### Results for films with (11-20) faces that contain antimony: mean nearest-neighbour distance and surface energy

Below are 19 films with (11-20) faces that contain antimony. For each, the mean nearest-neighbour distance and surface energy were calculated with SevenNet-0, using SevenNet 0.13.0.

| crystal | crystal structure | film | mean nearest-neighbour distance (Å) | surface energy (J/m²) |
|---|---|---|---|---|
| Al3Ga2Sb5(11-20) | R3m | 6.6 Å | 2.6604 | 0.40 |
| CrSb(11-20) | NiAs type | 4.0 Å | 2.6056 | 0.70 |
| MnSb(11-20) | NiAs type | 4.1 Å | 2.6061 | 0.67 |
| GaInSbP(11-20) | P3m1 | 4.2 Å | 2.4802 | 0.24 |
| GaInSbAs(11-20) | R3m | 6.6 Å | 2.5620 | 0.39 |
| AlB2SbP2(11-20) | P3m1 | 7.2 Å | 2.0625 | 0.49 |
| CdSiSbN(11-20) | P3m1 | 5.9 Å | 2.0196 | 0.32 |
| GaInSb2(11-20) | P3m1 | 8.9 Å | 2.7205 | 0.29 |
| Al2InSb2As(11-20) | P3m1 | 6.6 Å | 2.6008 | 0.36 |
| InSb(11-20) | wurtzite | 9.4 Å | 2.8430 | 0.29 |
| In2SbP(11-20) | R3m | 6.6 Å | 2.6433 | 0.34 |
| GaAlSb2(11-20) | R3m | 4.3 Å | 2.6389 | 0.33 |
| Ga3SbAsP(11-20) | P3m1 | 4.1 Å | 2.4327 | 0.37 |
| In3SbAsN(11-20) | P3m1 | 6.3 Å | 2.4477 | 0.21 |
| Mg4AlSb(11-20) | R-3m | 9.4 Å | 2.8446 | 0.47 |
| In3Sb2As(11-20) | P-3m1 | 4.1 Å | 2.7765 | 0.19 |
| AlInSbP(11-20) | P3m1 | 6.4 Å | 2.5193 | 0.32 |
| MgSnSb2(11-20) | R3m | 6.9 Å | 2.7985 | 0.34 |
| GaSb(11-20) | wurtzite | 6.6 Å | 2.6584 | 0.31 |

The surface energy reaches its maximum for CrSb(11-20) and its minimum for In3Sb2As(11-20). The two values are 0.70 J/m² and 0.19 J/m². No clear connection between the mean nearest-neighbour distance and the surface energy can be seen here.